Computed degree of spin polarisation near the Fermi level, maximum atomic spin moment, density and Fermi velocity of selected crystals that contain thulium

The table lists the degree of spin polarisation near the Fermi level, maximum atomic spin moment, density and Fermi velocity of 14 crystals that contain thulium, calculated with PBEsol in VASP.

| crystal | degree of spin polarisation (%) | max. spin moment of an atom (μB) | density (g/cm³) | mean Fermi velocity (×10⁵ m/s) |
|---|---|---|---|---|
| TmInFe2 (Heusler) | 74.7 | 2.2 | 10.1 | 1.50 |
| TmMg3 (Cu3Au type) | 74.0 | 1.3 | 4.0 | 1.50 |
| TmInCu2 (Heusler) | 81.1 | 1.4 | 9.8 | 1.22 |
| TmAl3 (Cu3Au type) | 87.9 | 1.3 | 5.7 | 0.98 |
| TmCd (CsCl type) | 85.2 | 1.3 | 9.2 | 0.90 |
| TmSb (rock salt) | 88.2 | 1.4 | 8.4 | 0.84 |
| TmZn (CsCl type) | 85.0 | 1.3 | 9.1 | 0.84 |
| TmAs (rock salt) | 88.9 | 1.5 | 8.7 | 0.83 |
| TmP (rock salt) | 89.2 | 1.5 | 7.8 | 0.80 |
| TmN (rock salt) | 92.5 | 1.7 | 11.3 | 0.68 |
| TmNiBi (half-Heusler) | 88.2 | 1.5 | 11.1 | 0.66 |
| TmNiSb (half-Heusler) | 89.0 | 1.5 | 9.5 | 0.61 |
| TmNiAs (half-Heusler) | 90.9 | 1.5 | 9.3 | 0.56 |
| TmNiP (half-Heusler) | 91.7 | 1.6 | 8.6 | 0.52 |

For TmNiP 0.52 ×10⁵ m/s, TmNiAs 0.56 ×10⁵ m/s, TmNiSb 0.61 ×10⁵ m/s, TmNiBi 0.66 ×10⁵ m/s, where only one element changes down its group, the Fermi velocity becomes larger at every step. For most crystals in the table, a higher Fermi velocity corresponds to a lower degree of spin polarisation near the Fermi level. One exception is TmAl3. Its Fermi velocity is higher than that of TmZn (0.98 ×10⁵ m/s against 0.84 ×10⁵ m/s), but its degree of spin polarisation near the Fermi level, 87.9 %, is higher than that of TmZn, 85.0 %.